This table holds calculated band gaps for 8 crystals that contain selenium. The method was GLLB-SC, run in GPAW. Before these calculations, the structures had been relaxed with PBEsol. Mean atomic mass depends only on the formula. It is not a result of the calculations.

| crystal | structure | band gap (eV) | mean atomic mass (u) |
|---|---|---|---|
| Be4Se3S | P-43m | 4.11 | 38.13 |
| Zn4Be2Se3S3 | Cm | 3.65 | 51.05 |
| SiSe2 | Cc | 3.41 | 62.01 |
| LiYSe2 | R-3m | 2.87 | 63.45 |
| Zn4Se3S | P-43m | 2.62 | 66.31 |
| BeCdTeSe | P3m1 | 2.25 | 82.00 |
| LiZr2BiSe6 | Pmm2 | 1.19 | 87.22 |
| Cd5HgTeSe5 | Cm | 0.79 | 107.09 |

For Be4Se3S, the band gap is 4.11 eV. No other crystal here reaches that. At the other end stands Cd5HgTeSe5, with 0.79 eV. The band gap and the mean atomic mass put the crystals in opposite orders. No crystal is out of place. The crystals that contain sulfur number 3. They have a mean band gap of 3.46 eV. For the rest it is 2.10 eV.

Whether all of these crystals can be made is not shown by such calculations. Some have never been more than hypothetical.